The following table contains calculated electron affinity, ionisation energy and minimum direct gap for 7 films with (110) faces that contain germanium. All calculations used HSE06@PBE and were run in GPAW 26.7.0. The structures employed here were taken from earlier relaxations performed with PBEsol.

```
crystal,crystal structure,film,electron affinity (eV),ionisation energy (eV),minimum direct gap (eV)
Zn2GeO4(110),I-42d,7.6 Å,4.941,8.91,4.062
In2Ge2O7(110),C2/m,15.7 Å,5.357,8.79,3.623
Ge2N2O(110),Cmc2_1,4.9 Å,4.276,7.52,3.481
GeS2(110),I-42d,11.8 Å,4.237,7.40,3.169
CdGeP2(110),I-42d,4.0 Å,4.127,6.05,1.936
SiGe(110),zinc blende,"13.7 Å, H-capped",3.267,4.76,1.496
GePbSe2(110),–,"9 Å, Ge at the surface",4.410,5.54,1.133
```

The electron affinity and the ionisation energy are positively correlated in this set, in that a larger electron affinity usually goes together with a higher ionisation energy. GePbSe2(110) and GeS2(110) provide a counterexample. The electron affinity of GePbSe2(110) is larger (4.410 eV against 4.237 eV), but the ionisation energy of GePbSe2(110) is lower (5.54 eV against 7.40 eV). The electron affinity ranges from 3.267 eV for SiGe(110) to 5.357 eV for In2Ge2O7(110).